Calculated Young's modulus, transverse speed of sound and bulk modulus of crystals that contain cadmium

The table covers 15 crystals that contain cadmium. Its columns give the Young's modulus, transverse speed of sound and bulk modulus, as calculated with Stillinger-Weber in LAMMPS.

```
crystal,structure,Young's modulus (GPa),transverse speed of sound (km/s),bulk modulus (GPa)
CdHg4Te5,I-4m2,41.3,1.422,42.37
Cd2HgTe3,P3m1,47.3,1.650,42.51
Cd5Hg2TeS6,R3m,81.0,2.329,61.20
ZnCd4Se4S,Cm,83.3,2.444,59.14
Cd2Hg3Se2S3,R3m,70.6,2.003,59.00
Zn2Cd2TeSeS2,Fmm2,84.7,2.523,65.79
Cd3TeSeS,Imm2,70.3,2.232,50.36
Cd4HgTe4S,Imm2,53.4,1.812,46.63
CdHg2Se2S,Cmc2_1,64.4,1.846,55.97
Cd6HgTe6Se,Cm,52.5,1.807,43.98
Cd4TeSeS2,P1,78.3,2.400,53.57
ZnCd2Te3,Pm,53.3,1.871,46.22
Cd5Te4Se,I-4m2,55.6,1.917,44.58
ZnCd2HgSe2S2,Pm,81.2,2.303,64.41
Cd3Hg2Te5,R3m,46.3,1.613,42.48
```

The transverse speed of sound and the Young's modulus tend to rise together. A higher transverse speed of sound usually goes with a higher Young's modulus. Cd4TeSeS2 goes against this tendency when set beside ZnCd2HgSe2S2. Its transverse speed of sound is higher (2.400 km/s against 2.303 km/s). Its Young's modulus is lower (78.3 GPa against 81.2 GPa). The 9 crystals that contain sulfur have a mean Young's modulus of 74.1 GPa. The others have a mean of 49.4 GPa.

Not every crystal listed here is known to be possible to make. Calculations of this kind cannot decide this, and some of the crystals exist only on paper.